**Table of mean nearest-neighbour distance and density for crystals that contain silver**

Please find below the mean nearest-neighbour distance and density of 19 crystals that contain silver, which I calculated with optB88-vdW in VASP 6.6.1.

| crystal | structure | mean nearest-neighbour distance (Å) | density (g/cm³) |
|---|---|---|---|
| AlCuAgPt | Pmmm | 2.6576 | 11.03 |
| AgPt5 | P4/mmm | 2.8082 | 18.72 |
| AgBiO2 | P4mm | 2.2963 | 9.27 |
| Ag5Pt3 | R-3m | 2.8446 | 14.01 |
| LiInAg2 | Heusler | 2.8682 | 7.71 |
| Ag2S | Pn-3m | 2.3458 | 5.18 |
| Lu2TlAg | Heusler | 3.1449 | 11.48 |
| LiNb2AgO6 | R3 | 1.9848 | 5.51 |
| MgAg3 | Cu3Au type | 2.9254 | 8.16 |
| AlNi2Ag | F-43m | 2.5763 | 7.95 |
| SrCuAgGe2 | I-4m2 | 2.7218 | 6.57 |
| Ti2Ag | I4/mmm | 2.8222 | 6.59 |
| Ag2O | antifluorite | 2.4874 | 8.12 |
| LiAlAg2 | Heusler | 2.7392 | 6.55 |
| ScAgF4 | R-3m | 2.1619 | 4.77 |
| InAg5 | P-62m | 2.9494 | 9.87 |
| AgNO2 | Imm2 | 1.5123 | 4.76 |
| AgS2N | Imm2 | 1.7854 | 4.18 |
| LiAg2 | P-3m1 | 2.7530 | 7.37 |

The mean nearest-neighbour distance is largest for Lu2TlAg and smallest for AgNO2, at 3.1449 Å and 1.5123 Å. The density and the mean nearest-neighbour distance tend to rise together: crystals with a higher density mostly show a larger mean nearest-neighbour distance.

For AlCuAgPt and LiInAg2 the tendency is reversed. The density is 11.03 g/cm³ for AlCuAgPt and 7.71 g/cm³ for LiInAg2, while the mean nearest-neighbour distance is 2.6576 Å and 2.8682 Å, so that the mean nearest-neighbour distance of AlCuAgPt is smaller despite its higher density. Comparing AgBiO2 with Ti2Ag gives a further counterexample: the density is 9.27 g/cm³ for AgBiO2 and 6.59 g/cm³ for Ti2Ag, whereas the mean nearest-neighbour distance is 2.2963 Å for AgBiO2 and 2.8222 Å for Ti2Ag, so the mean nearest-neighbour distance of AgBiO2 is smaller despite its higher density.